A comparison of formation energy and lattice parameter a across crystals of space group P3m1 that contain nitrogen

Calculations with PBE+D3(BJ) in GPAW provide the formation energy and lattice parameter a of the 10 crystals of space group P3m1 that contain nitrogen shown in the table below.

```json
[
  {"crystal": "YAgNF", "formation energy (eV/atom)": -0.98, "a (Å)": 4.001},
  {"crystal": "Zn2BrN", "formation energy (eV/atom)": -0.21, "a (Å)": 3.497},
  {"crystal": "AlB3PN3", "formation energy (eV/atom)": -0.79, "a (Å)": 2.569},
  {"crystal": "AlB3SbN3", "formation energy (eV/atom)": -0.50, "a (Å)": 2.687},
  {"crystal": "TaNF", "formation energy (eV/atom)": -1.36, "a (Å)": 3.163},
  {"crystal": "Al3B3As2N4", "formation energy (eV/atom)": -0.05, "a (Å)": 2.954},
  {"crystal": "AlB3AsN3", "formation energy (eV/atom)": -0.74, "a (Å)": 2.602},
  {"crystal": "Ga2PN", "formation energy (eV/atom)": -0.19, "a (Å)": 3.542},
  {"crystal": "MgGeN2", "formation energy (eV/atom)": -0.45, "a (Å)": 3.217},
  {"crystal": "MgSnN2", "formation energy (eV/atom)": -0.33, "a (Å)": 3.419}
]
```

The formation energy is highest for Al3B3As2N4, at -0.05 eV/atom, and lowest for TaNF, at -1.36 eV/atom. Within this set of crystals, the lattice parameter a does not appear to depend on the formation energy in any systematic way. In the series AlB3PN3 -0.79 eV/atom, AlB3AsN3 -0.74 eV/atom, AlB3SbN3 -0.50 eV/atom, a single element is replaced by the next one down its group, and the formation energy rises at each step.